Each row of the table is one of 14 crystals of space group P-3m1. The columns hold effective electron mass and band gap, and these were computed in FLEUR MaX-R8.1 with LDA. A different method, PBE, was used to relax the structures first.

```
crystal     electron mass (mₑ)  band gap (eV)
Mg2GeO4                   0.36          3.205
YGa2N3                    0.27          0.984
AlGa2N3                   0.27          1.257
ScInN2                    0.35          0.590
YIn2N3                    0.12          0.719
Li2ScAlO4                 0.47          3.377
LuYAl2O6                  0.38          3.362
Mg2PbSe2S                 0.31          0.978
Sc2AlN3                   0.30          0.300
SnPb2Te2Se                0.12          0.328
MgPb2Te2Se                0.23          0.400
AlGaCu2O4                 0.52          1.200
AlIn2N3                   0.13          0.939
ScAlAg2O4                 0.47          1.496
```

Most crystals with a larger band gap also have a larger effective electron mass. This is a tendency, not a strict rule. YIn2N3 and Sc2AlN3 go against this tendency. YIn2N3 has the larger band gap of the two (0.719 eV and 0.300 eV), but its effective electron mass of 0.12 mₑ is smaller than that of Sc2AlN3, which is 0.30 mₑ. For the effective electron mass, a mean of 0.44 mₑ holds for the 5 crystals that contain oxygen, and a mean of 0.23 mₑ for the others.

LDA usually gives band gaps that are smaller than those found by measurement.